The birefringence, refractive index and volume per atom given here for 8 crystals that contain potassium come from PBEsol calculations in VASP 6.6.1.

\begin{tabular}{lrrrr}
\hline
crystal & structure & birefringence, extraordinary less ordinary index & long-wavelength refractive index & volume per atom (Å³) \\
\hline
RbKTe & half-Heusler & 0.000 & 1.9 & 47.31 \\
K4SeS & R-3m & -0.001 & 1.8 & 34.90 \\
K5Na3S4 & P-43m & 0.000 & 1.8 & 29.46 \\
K4H3Br & Pm-3m & 0.000 & 1.7 & 27.84 \\
KAg3Br4 & Pm-3m & 0.000 & 2.3 & 25.13 \\
CsKH2F4 & I422 & -0.012 & 1.4 & 16.07 \\
KNbO3 & R-3 & -0.354 & 2.0 & 15.02 \\
KNaNb2O6 & R3m & -0.090 & 2.3 & 12.59 \\
\hline
\end{tabular}

Crystals with a higher birefringence mostly have a larger volume per atom. The tendency fails for KAg3Br4 compared with K4SeS: birefringence 0.000 against -0.001, yet volume per atom 25.13 Å³ against 34.90 Å³, so its volume per atom is smaller despite its higher birefringence. The volume per atom is largest for RbKTe and smallest for KNaNb2O6, at 47.31 Å³ and 12.59 Å³.